Crystals of space group P-4m2: volume per atom and Poisson's ratio

Calculations with PET-OMat-S in UPET supplied the volume per atom and Poisson's ratio for the 12 crystals of space group P-4m2 listed here.

```
crystal    volume per atom (Å³)  Poisson's ratio
TiV3Mn8                    12.0            0.365
HfTaC2                     15.0            0.354
MgHgS2                     24.9            0.349
Al2Ni3Cu3                  11.7            0.325
LaPr3Mg8                   27.7            0.321
SrPdPt                     20.6            0.320
In2AsP                     28.0            0.270
Ge2SnPb                    31.8            0.268
AlInB2N4                    9.2            0.250
Si2GeSn                    24.9            0.231
Si7Ge                      20.8            0.215
SiC3                        8.1            0.147
```

Within this set, Poisson's ratio and volume per atom vary without an evident link. A close match in Poisson's ratio does not guarantee a close match in volume per atom. Al2Ni3Cu3 and LaPr3Mg8 lie at 0.325 and 0.321 in the one, yet at 11.7 Å³ and 27.7 Å³ in the other.